# Elastic constant C11 and bulk modulus in a set of crystals of space group R3

This table covers 7 crystals of space group R3. For each crystal it gives the elastic constant C11 and bulk modulus. The values come from calculations with SevenNet-l3i5, run in SevenNet 0.13.0.

| crystal | C11 (GPa) | bulk modulus (GPa) |
|---|---|---|
| FeNi3Si4 | 250 | 210.46 |
| FeCo6RuSi8 | 302 | 200.35 |
| KNaTaNbO6 | 229 | 136.65 |
| ScRuBi2O6 | 198 | 115.72 |
| AlBi3O6 | 163 | 93.44 |
| La2LuScO6 | 210 | 103.82 |
| Co3PtSi4 | 303 | 228.14 |

The elastic constant C11 ranges from 163 GPa for AlBi3O6 to 303 GPa for Co3PtSi4. As a rule, a higher elastic constant C11 goes with a higher bulk modulus in this table. FeCo6RuSi8 and FeNi3Si4 form an exception. FeCo6RuSi8 has the higher elastic constant C11 of the two, with 302 GPa against 250 GPa. Its bulk modulus, however, is lower, with 200.35 GPa against 210.46 GPa.